Calculated density and volume per atom for 13 crystals that contain barium. Method PET-OMAD-S, program UPET 0.3.1. The mean atomic mass needs no calculation and is given from the formula.

```
crystal,structure,density (g/cm³),volume per atom (Å³),mean atomic mass (u)
BaTiO3,Amm2,6.1,12.779,46.64
Ba2TiSnO6,Pmm2,6.6,13.419,53.72
BaC2,C2/m,3.9,22.755,53.78
Ba3SrSi8,Cmmm,4.2,23.957,60.36
BaSi2,P4_132,4.3,24.785,64.50
BaSi2,P4_332,4.3,24.785,64.50
Ba4Zr3HfS12,P-1,4.7,24.242,69.31
Ba2CdN2,I4/mmm,5.9,23.512,83.02
Ba6NaLiN2,P-6m2,3.7,39.750,88.19
BaLiSb,P6_3/mmc,4.8,30.751,88.68
BaRh2As2,I4/mmm,7.9,20.751,98.60
Ba2TeS,P4/mmm,4.8,37.251,108.58
BaAuSb,P6_3/mmc,8.4,30.113,152.02
```

In most rows a higher mean atomic mass goes with a larger volume per atom. BaRh2As2 and BaSi2 (P4_132) go against the trend. Mean atomic mass: 98.60 u and 64.50 u. Volume per atom: 20.751 Å³ and 24.785 Å³, so the volume per atom of BaRh2As2 is smaller. Range of volume per atom: from 12.779 Å³ for BaTiO3 to 39.750 Å³ for Ba6NaLiN2.